Effective electron mass and band gap across crystals of four elements

We report effective electron mass and band gap of 8 crystals of four elements, all computed with PBEsol using GPAW 26.7.0. All crystal structures had been relaxed with r2SCAN prior to these calculations.

```
crystal      structure  electron mass (mₑ)  band gap (eV)
ZnGeAsP     I2_12_12_1                 0.1            0.8
AlGa2In2P5          C2                 0.1            1.3
BeCd2SeS2         P3m1                 0.1            0.8
CaMg2CdTe4          Cm                 0.2            1.7
Mg2GeSn2O8        C2/m                 0.3            1.6
CuBSeS             P-4                 0.5            1.7
ScInCu2O4         C2/m                 0.5            1.2
PbSb2S3O3           Cm                 0.7            1.7
```

A larger effective electron mass tends to go with a larger band gap. An exception is ScInCu2O4: its effective electron mass is larger than that of CaMg2CdTe4 (0.5 mₑ against 0.2 mₑ), yet its band gap is smaller (1.2 eV against 1.7 eV).